The following table gives distance to the site's neighbours and change in volume per atom for 17 point defects in crystals that contain platinum. The values were obtained with MACE-MPA-0, as implemented in MACE.

| crystal | crystal structure | defect | mean distance to neighbours (Å) | change in volume (%) |
|---|---|---|---|---|
| Fe3Ni8Pt | Pmmm | 3.12% Co | 2.52 | 0.05 |
| PdPtSi | half-Heusler | Ag-doped, cell of 24 atoms | 2.54 | 0.97 |
| FeNi6Pt | P4/mmm | Al-doped, cell of 32 atoms | 2.55 | −0.95 |
| Co3Cu3Pt2 | P4mm | 25% Ir | 2.62 | −0.59 |
| Co2NiPt | P3m1 | 25% Fe | 2.63 | −2.52 |
| Ni3Pt2 | C2/m | Fe-doped, cell of 30 atoms | 2.64 | 0.30 |
| PdPtSi2 | P2_1/m | 25% Ge | 2.67 | 2.69 |
| Fe3CoNi3Pt5 | P2/m | 8.33% Al | 2.67 | 0.07 |
| PtRu11 | Pmm2 | 9.09% Fe | 2.68 | −0.98 |
| Ni5Pt3Si2Ge2 | P3m1 | 11.1% Zn | 2.73 | 1.35 |
| Pt | fcc | Cu-doped, cell of 27 atoms | 2.76 | −0.98 |
| ZnPt3 | Cu3Au type | Pd-doped, cell of 32 atoms | 2.77 | −0.01 |
| FePt3 | Cu3Au type | 25% Ru | 2.77 | 0.49 |
| AuPt3 | Cmmm | Zn-doped, cell of 32 atoms | 2.79 | −0.85 |
| Al6Ni3PtRu2 | P4/mmm | 4.17% Ge | 2.79 | 0.31 |
| HgPt3 | Cu3Au type | Ga-doped, cell of 32 atoms | 2.80 | −1.03 |
| GaHg2PtPb2 | R-3m | Ge-doped, cell of 24 atoms | 2.96 | −0.13 |

The distance to the site's neighbours ranges from 2.52 Å for Fe3Ni8Pt with 3.12% Co to 2.96 Å for Ge-doped GaHg2PtPb2. Within this set, knowing the distance to the site's neighbours of a crystal says little about its change in volume per atom. With nearly equal distance to the site's neighbours, 2.63 Å for Co2NiPt with 25% Fe and 2.64 Å for Fe-doped Ni3Pt2, the two crystals still differ clearly in change in volume per atom, −2.52 % compared with 0.30 %.